## Computed mean nearest-neighbour distance, shear modulus and Debye temperature of crystals that contain copper

For 13 crystals that contain copper, the table reports mean nearest-neighbour distance, shear modulus and Debye temperature. All entries come from PET-OMat-S calculations run in UPET 0.3.1.

```
crystal        structure  mean nearest-neighbour distance (Å)  shear modulus (GPa)  elastic Debye temperature (K)
Zr2CuPt           P4/mmm                               2.8566                 26.6                            208
TiAl2Cu              R3m                               2.6877                 37.8                            391
Al3CoNiCu           P4mm                               2.4964                 70.1                            496
TiCuAg              P3m1                               2.6992                 32.3                            274
HfTiCuAs3           Pmm2                               2.6459                 40.1                            285
CoCu2SnS4             C2                               2.3017                 29.6                            315
InTlCu2Se4           I-4                               2.5025                 19.0                            199
Al5NiCuRu3            Pm                               2.5411                 96.2                            517
Ti2Al2Ni2CuRu       P4mm                               2.5750                 61.2                            426
Cu4Pd               I4/m                               2.5599                 47.0                            320
TaAlCu2             P4mm                               2.5844                 55.5                            328
NiCuSnBi            Pmm2                               2.5896                 33.8                            233
MgCu2SiSe4         I-42m                               2.3877                 24.6                            274
```

Here, Debye temperature and mean nearest-neighbour distance show no consistent connection. Among all entries, Zr2CuPt shows the largest mean nearest-neighbour distance (2.8566 Å) and CoCu2SnS4 the smallest (2.3017 Å).